The defect formation energy and density of states near the Fermi level of 12 point defects in crystals that contain scandium were computed at the r2SCAN level with GPAW. The table below gives the results.

```
crystal     crystal structure                                      defect  defect formation energy (eV)  DOS within 0.4 eV of the Fermi level (states/eV per atom)
Ba3Sc2HfO9              P-3m1  Ba vacancy (site 1 of 2), cell of 29 atoms                        10.278                                                       0.94
Mg2Sc                P6_3/mmc           Ar interstitial, cell of 25 atoms                         4.770                                                       0.86
ScIr2             cubic Laves                Ir vacancy, cell of 23 atoms                         2.094                                                       0.75
ScCu2IN2                P-6m2                Cu vacancy, cell of 23 atoms                         1.031                                                       0.71
CaScPt4                 F-43m         Pt-on-Sc antisite, cell of 24 atoms                         2.368                                                       0.62
ScTaGa2Pt2             Pmc2_1         Ga-on-Sc antisite, cell of 24 atoms                         2.753                                                       0.56
ScCd3                P6_3/mmc         Cd-on-Sc antisite, cell of 24 atoms                         0.419                                                       0.51
ScAu3                P6_3/mmc                Au vacancy, cell of 23 atoms                         0.952                                                       0.49
Sc4Ir7Si6               Im-3m         Sc-on-Si antisite, cell of 34 atoms                         1.196                                                       0.41
YSc3B8                 P6/mmm   B vacancy (site 2 of 2), cell of 23 atoms                         2.861                                                       0.31
ScBe5                  P6/mmm  Be vacancy (6-fold site), cell of 35 atoms                         1.354                                                       0.29
ScTaC2                   Pmmn                Ta vacancy, cell of 31 atoms                         9.631                                                       0.29
```

Across the entries, the density of states near the Fermi level and the defect formation energy varied without a clear pattern between them.

The defect energies assumed neutral defects and exchange of atoms with the pure elements.